Calculations with WC, carried out in Quantum ESPRESSO 7.5, yielded the minimum direct gap, density and volume per atom of the 12 crystals that contain lanthanum shown in the table. Do not count the mean atomic mass among the results. You can work it out from the formula.

```
crystal     structure  mean atomic mass (u)  minimum direct gap (eV)  density (g/cm³)  volume per atom (Å³)
LaYAl2O6        I-42m                    38                     3.61             5.98                10.488
LaYAl2O6          R32                    38                     4.58             5.96                10.530
LaAlO3           R-3c                    43                     3.98             6.53                10.872
La2ScAlO6         R-3                    45                     4.47             6.20                11.939
La2AlInO6         R-3                    52                     4.27             6.93                12.356
LaNbO4          P-4m2                    49                     2.03             6.60                12.409
LaYMgO4          I4mm                    45                     2.79             5.94                12.631
LaScO3           P3m1                    46                     3.79             5.68                13.552
LaLuO3           P3m1                    72                     4.46             8.53                14.085
LaAgNCl           R3m                    74                     2.25             6.21                19.795
Rb2LaAgCl6      Fm-3m                    63                     3.80             3.32                31.529
La2I3Br3          P-6                   112                     2.66             5.51                33.824
```

For La2I3Br3 the volume per atom is 33.824 Å³. No crystal in the table goes above that. For LaYAl2O6 (I-42m) it is 10.488 Å³, and none goes below. Now compare mean atomic mass and volume per atom. Crystals with a higher mean atomic mass mostly have a larger volume per atom as well. This is a tendency, not a strict rule. The trend does not hold for every pair. Compare La2AlInO6 with LaYMgO4. The mean atomic mass of La2AlInO6 is 52 u, that of LaYMgO4 is 45 u. But the volume per atom of La2AlInO6 is smaller, at 12.356 Å³ against 12.631 Å³. The mean volume per atom is 12.096 Å³ for the 9 crystals that contain oxygen. It is 28.383 Å³ for the others in the table.